### Computed volume per atom and Fermi velocity for crystals that contain aluminium

Using GPAW and WC, we obtained the volume per atom and Fermi velocity of 15 crystals that contain aluminium, listed in the table that follows.

```json
[
  {"crystal": "AlSb", "structure": "Cmcm", "volume per atom (Å³)": 22.999, "mean Fermi velocity (×10⁵ m/s)": 8.278},
  {"crystal": "YAlAs2", "structure": "P4/mmm", "volume per atom (Å³)": 21.835, "mean Fermi velocity (×10⁵ m/s)": 5.896},
  {"crystal": "AlInAs2", "structure": "P4/mmm", "volume per atom (Å³)": 20.578, "mean Fermi velocity (×10⁵ m/s)": 6.811},
  {"crystal": "Zr2TiAl", "structure": "P4/mmm", "volume per atom (Å³)": 19.322, "mean Fermi velocity (×10⁵ m/s)": 3.344},
  {"crystal": "TiAlMo", "structure": "half-Heusler", "volume per atom (Å³)": 18.452, "mean Fermi velocity (×10⁵ m/s)": 2.262},
  {"crystal": "AlAs", "structure": "rock salt", "volume per atom (Å³)": 18.198, "mean Fermi velocity (×10⁵ m/s)": 7.546},
  {"crystal": "AlP", "structure": "rock salt", "volume per atom (Å³)": 16.049, "mean Fermi velocity (×10⁵ m/s)": 6.473},
  {"crystal": "TiAl2", "structure": "I4/mmm", "volume per atom (Å³)": 15.922, "mean Fermi velocity (×10⁵ m/s)": 4.457},
  {"crystal": "Nb2AlCu", "structure": "Pmmm", "volume per atom (Å³)": 15.518, "mean Fermi velocity (×10⁵ m/s)": 3.832},
  {"crystal": "TaAl2Cu", "structure": "I4/mmm", "volume per atom (Å³)": 15.240, "mean Fermi velocity (×10⁵ m/s)": 2.666},
  {"crystal": "TiAlCu2", "structure": "P4mm", "volume per atom (Å³)": 13.518, "mean Fermi velocity (×10⁵ m/s)": 3.630},
  {"crystal": "AlCu2Pt", "structure": "Heusler", "volume per atom (Å³)": 13.110, "mean Fermi velocity (×10⁵ m/s)": 10.286},
  {"crystal": "LiAl2Ni", "structure": "Heusler", "volume per atom (Å³)": 12.536, "mean Fermi velocity (×10⁵ m/s)": 9.333},
  {"crystal": "AlNiCu2", "structure": "F-43m", "volume per atom (Å³)": 11.711, "mean Fermi velocity (×10⁵ m/s)": 8.138},
  {"crystal": "AlFe2Si", "structure": "Heusler", "volume per atom (Å³)": 10.836, "mean Fermi velocity (×10⁵ m/s)": 3.209}
]
```

At the top end of the Fermi velocity values sits AlCu2Pt with 10.286 ×10⁵ m/s. At the bottom end is TiAlMo with 2.262 ×10⁵ m/s. In this table, the Fermi velocity shows no clear dependence on the volume per atom. For TiAlMo and AlAs the volume per atom is nearly the same, 18.452 Å³ and 18.198 Å³, whereas the Fermi velocity differs clearly: 2.262 ×10⁵ m/s for TiAlMo and 7.546 ×10⁵ m/s for AlAs.